I calculated transverse speed of sound, mean nearest-neighbour distance and shear modulus for 11 crystals of space group C2/m with SevenNet-0+D3(BJ), using SevenNet 0.13.0. The results are collected in the table below.

| crystal | transverse speed of sound (km/s) | mean nearest-neighbour distance (Å) | shear modulus (GPa) |
|---|---|---|---|
| Nb4Cu2O11 | 1.73 | 1.899 | 14 |
| Rb2K3Cl5 | 1.93 | 3.272 | 10 |
| HfSnPb2O6 | 2.67 | 2.180 | 69 |
| LuGaO3 | 2.67 | 1.916 | 54 |
| LiLa4GaO8 | 2.96 | 2.132 | 59 |
| ZnSnO3 | 3.06 | 1.987 | 56 |
| Sr3Ca2O5 | 3.61 | 2.446 | 58 |
| LuAl2GaO6 | 3.65 | 1.850 | 76 |
| HfSiGe2O8 | 4.24 | 1.857 | 122 |
| HfTi2SiO8 | 4.31 | 1.869 | 108 |
| Si6GeSnO16 | 5.71 | 1.797 | 161 |

The transverse speed of sound and the shear modulus tend to rise together: a higher transverse speed of sound usually comes with a higher shear modulus. ZnSnO3 and HfSnPb2O6 are an exception. ZnSnO3 has the higher transverse speed of sound (3.06 km/s against 2.67 km/s). Yet its shear modulus is lower, at 56 GPa against 69 GPa. For the 3 crystals that contain silicon, the shear modulus averages 130 GPa. For all other crystals in the table it averages 50 GPa. The results do not establish that all of these crystals can be made. Some of them are only known on paper.